Results for crystals that contain copper: shear modulus and minimum optical phonon frequency

For 7 crystals that contain copper, we calculated the shear modulus and minimum optical phonon frequency with PET-OMat-S, using UPET 0.3.1. The results are collected in the table.

\begin{tabular}{lrrr}
\hline
crystal & structure & shear modulus (GPa) & min. optical phonon at Γ (cm⁻¹) \\
\hline
CuGe2Te2Se & Imm2 & 15.55 & 43.26 \\
ZrInCuBi & P4/nmm & 27.99 & 36.17 \\
Co5CuTe8 & F-43m & 28.87 & 83.08 \\
SrCaCu2Sb2 & P-3m1 & 32.51 & 45.04 \\
CuAuPd2 & P3m1 & 42.42 & 52.17 \\
MnNi2Cu2 & I4/mmm & 60.55 & 121.64 \\
NiCu & P4/mmm & 67.62 & 198.40 \\
\hline
\end{tabular}

Of all crystals in the table, NiCu has the highest shear modulus (67.62 GPa), and CuGe2Te2Se has the lowest shear modulus (15.55 GPa). On the whole, the shear modulus rises with the minimum optical phonon frequency: where the minimum optical phonon frequency is higher, the shear modulus is mostly higher too. One exception is CuGe2Te2Se, whose minimum optical phonon frequency of 43.26 cm⁻¹ is higher than the 36.17 cm⁻¹ of ZrInCuBi, whilst its shear modulus, 15.55 GPa, is lower than 27.99 GPa.